Maximum atomic spin moment and band gap of crystals that contain gadolinium

The table below lists the maximum atomic spin moment and band gap of 7 crystals that contain gadolinium, calculated with HSEsol in the unnamed plane-wave code. Before these calculations, all structures had already been relaxed with PBE.

| crystal | structure | max. spin moment of an atom (μB) | band gap (eV) |
|---|---|---|---|
| CeGd3O4 | Amm2 | 7.053 | 0.00 |
| GdTaP2Cl2 | R-3m | 7.017 | 0.00 |
| LaGdV2O6 | P4/mmm | 7.016 | 0.00 |
| LaGd3S6 | P3m1 | 6.981 | 2.53 |
| Gd2AlGaO6 | R-3 | 6.873 | 6.27 |
| LaGd3O6 | P3m1 | 6.869 | 5.28 |
| GdGa3O6 | C2/m | 6.865 | 4.00 |

CeGd3O4 came out with the largest maximum atomic spin moment, 7.053 μB, while GdGa3O6 had the smallest maximum atomic spin moment, 6.865 μB. On the whole, the maximum atomic spin moment tended to be smaller where the band gap was larger. An exception to this was found in Gd2AlGaO6 compared with GdGa3O6: 6.27 eV against 4.00 eV for the band gap, which is larger for Gd2AlGaO6, but 6.873 μB against 6.865 μB for the maximum atomic spin moment, which is larger for Gd2AlGaO6.